# Electron affinity, ionisation energy and minimum direct gap of films that contain oxygen: calculated values

The table lists the electron affinity, ionisation energy and minimum direct gap of 15 films that contain oxygen, calculated with HSE06 in VASP 6.6.1. Structural relaxation had been performed beforehand with PBE.

```
crystal        crystal structure                   film  electron affinity (eV)  ionisation energy (eV)  minimum direct gap (eV)
Cs2O(11-20)                 R-3m                  6.4 Å                    1.42                    2.85                    1.434
LaCuSO(11-20)              P-6m2                  8.0 Å                    1.41                    4.22                    2.953
Ge2N2O(110)                 Imm2                  8.8 Å                    4.74                    7.71                    3.143
SrO(001)               rock salt                  7.8 Å                    1.19                    4.53                    3.345
SrCeO3(11-20)               P3m1                  5.8 Å                    1.48                    5.10                    3.626
MgZnO2(11-20)               P3m1                  9.9 Å                    3.25                    6.92                    3.666
ZrTiO4(001)                    –  8 Å, O at the surface                    3.25                    7.20                    3.952
Mg3ZnO4(110)              P4/mmm                  4.3 Å                    2.24                    5.99                    4.191
CaLaAlO4(100)               I4mm                  7.5 Å                    1.50                    5.78                    4.350
MgO(10-10)              P6_3/mmc                 18.3 Å                    1.85                    6.39                    4.541
ZrO2(110)               I4_1/amd                  7.1 Å                    2.17                    6.96                    4.789
SnSiO4(100)                  I-4                  8.0 Å                    4.94                    9.68                    4.793
TiO2(010)                   Pbca                  4.6 Å                    4.26                    9.18                    4.956
AlHO2(110)                  Pnma                  4.1 Å                    2.21                    7.83                    5.637
HfO2(101)               P4_2/nmc                 11.9 Å                    2.01                    7.87                    5.950
```

In general, a higher ionisation energy went together with a larger minimum direct gap, although not in every case. The comparison of Ge2N2O(110) with CaLaAlO4(100) ran counter to this: an ionisation energy of 7.71 eV against 5.78 eV came with a minimum direct gap of 3.143 eV against 4.350 eV, so the minimum direct gap of Ge2N2O(110) was smaller.

A further exception was found for ZrTiO4(001) and MgO(10-10): ZrTiO4(001) had the higher ionisation energy (7.20 eV against 6.39 eV), yet its minimum direct gap of 3.952 eV was smaller than the 4.541 eV of MgO(10-10). For Ge2N2O(110) and AlHO2(110), the ionisation energy was almost equal (7.71 eV against 7.83 eV), whereas the minimum direct gap differed clearly (3.143 eV against 5.637 eV).